Table: Fermi velocity and lattice parameter a for crystals of space group R3m

Below are calculated Fermi velocity and lattice parameter a for 9 crystals of space group R3m. The method throughout is PBEsol, and the code is CP2K.

| crystal | mean Fermi velocity (×10⁵ m/s) | a (Å) |
|---|---|---|
| CdPbP2 | 4.0 | 4.290 |
| GePb2C | 5.7 | 4.104 |
| Si2GeC | 8.4 | 3.372 |
| HfVN2 | 2.6 | 3.313 |
| TiNbC | 3.3 | 3.094 |
| TaMoSiC | 3.9 | 3.072 |
| TaWSiC | 4.4 | 3.066 |
| TaVSiC | 3.6 | 3.002 |
| Ti2SiN | 5.3 | 2.946 |

In this table, the lattice parameter a and the Fermi velocity show no clear relation to each other. The Fermi velocity ranges from 2.6 ×10⁵ m/s for HfVN2 up to 8.4 ×10⁵ m/s for Si2GeC.